Status of the lattice parameter a, shear modulus, bulk modulus and minimum direct gap calculations for crystals of space group P-42m that contain nitrogen

Below are the lattice parameter a, shear modulus, bulk modulus and minimum direct gap for 9 crystals of space group P-42m that contain nitrogen. I obtained every value from PBEsol calculations run in Quantum ESPRESSO 7.5.

\begin{tabular}{lrrrr}
\hline
crystal & a (Å) & shear modulus (GPa) & bulk modulus (GPa) & minimum direct gap (eV) \\
\hline
YAl2GaN4 & 4.602 & 58.4 & 163.96 & 2.5 \\
YGa2InN4 & 4.751 & 50.6 & 148.14 & 1.3 \\
AlGa2BN4 & 4.253 & 140.0 & 226.53 & 2.9 \\
Al2InBN4 & 4.373 & 117.5 & 209.88 & 2.0 \\
YAlGa2N4 & 4.687 & 56.4 & 163.35 & 2.2 \\
ScAlGa2N4 & 4.579 & 74.2 & 175.04 & 2.9 \\
ScAl2InN4 & 4.587 & 68.9 & 168.07 & 2.6 \\
ScAl2GaN4 & 4.510 & 76.8 & 180.79 & 3.3 \\
AlGaIn2N4 & 4.690 & 75.9 & 161.15 & 0.8 \\
\hline
\end{tabular}

The order by lattice parameter a is exactly the reverse of the order by bulk modulus for all crystals in the table. I split the table: the mean lattice parameter a is 4.680 Å for the 3 crystals that contain yttrium and 4.499 Å for the remaining ones. The lattice parameter a ranges from 4.253 Å for AlGa2BN4 to 4.751 Å for YGa2InN4.